# Computed Drude plasma energies of crystals that contain titanium

For 7 crystals that contain titanium we computed the Drude plasma energies at the r2SCAN+SOC level in the unnamed plane-wave code. The results are given in the following table. For the structures, we relied on a prior relaxation with PBEsol. Unlike the other columns, the mean atomic mass is simply worked out from the formula.

\begin{tabular}{lrr}
\hline
crystal & mean atomic mass (u) & Drude plasma energy (eV) \\
\hline
TiTaWC3 (I4mm) & 74.78 & 6.2 \\
TiTaNbC3 (I4mm) & 59.63 & 6.7 \\
HfTi2CN2 (I4mm) & 52.37 & 5.9 \\
TiPt (Pmma) & 121.47 & 4.7 \\
TiWC (Cmmm) & 81.24 & 4.3 \\
HfTiC (Cmmm) & 79.46 & 3.9 \\
Ti2NbCN2 (I4mm) & 38.11 & 7.0 \\
\hline
\end{tabular}

As a rule of thumb for this table, the higher the mean atomic mass, the lower the Drude plasma energy, although the trend is not strict. The trend does not hold for TiPt and HfTiC. The mean atomic mass is 121.47 u for TiPt and 79.46 u for HfTiC, while the Drude plasma energy is 4.7 eV for TiPt, which is higher than the 3.9 eV of HfTiC. For the Drude plasma energy, the range runs from 3.9 eV for HfTiC up to 7.0 eV for Ti2NbCN2.

These results do not tell us which of the crystals can be made. Some of them exist only on paper.